### Calculated maximum gap near the Fermi level and substitution energy for mercury-doped crystals

For 8 mercury-doped crystals the calculated maximum gap near the Fermi level and substitution energy are given below. The calculations used r2SCAN+rVV10 and were run in the unnamed plane-wave code.

```
crystal     crystal structure                      defect  max. gap near the Fermi level (eV)  substitution energy (eV)
GeSb4Te6S               P-3m1  Hg-doped, cell of 48 atoms                                 0.4                      0.38
Bi3SbTe5Se                 Cm  Hg-doped, cell of 40 atoms                                 0.6                      0.53
Ga2Te5                   I4/m  Hg-doped, cell of 56 atoms                                 1.1                      1.40
Zn4SeS3                   R3m  Hg-doped, cell of 32 atoms                                 1.9                      1.65
ScAl2In3N6               P31m  Hg-doped, cell of 36 atoms                                 1.1                      3.76
In2Si2O7                 C2/m  Hg-doped, cell of 33 atoms                                 2.7                      5.34
Ga4CdO7                  C2/c  Hg-doped, cell of 24 atoms                                 1.6                      6.31
NbAlO4                   Pbcn  Hg-doped, cell of 48 atoms                                 2.4                     10.13
```

The largest maximum gap near the Fermi level in the table belongs to Hg-doped In2Si2O7 (2.7 eV), the smallest to Hg-doped GeSb4Te6S (0.4 eV). On the whole, the maximum gap near the Fermi level rises with the substitution energy: where the substitution energy is higher, the maximum gap near the Fermi level is mostly larger too. The tendency does not hold for Hg-doped ScAl2In3N6 and Hg-doped Zn4SeS3. Although Hg-doped ScAl2In3N6 has the higher substitution energy, 3.76 eV compared with 1.65 eV, its maximum gap near the Fermi level of 1.1 eV is smaller than the 1.9 eV of Hg-doped Zn4SeS3. All defects are taken as neutral. Their energies refer to atoms exchanged with the pure elements.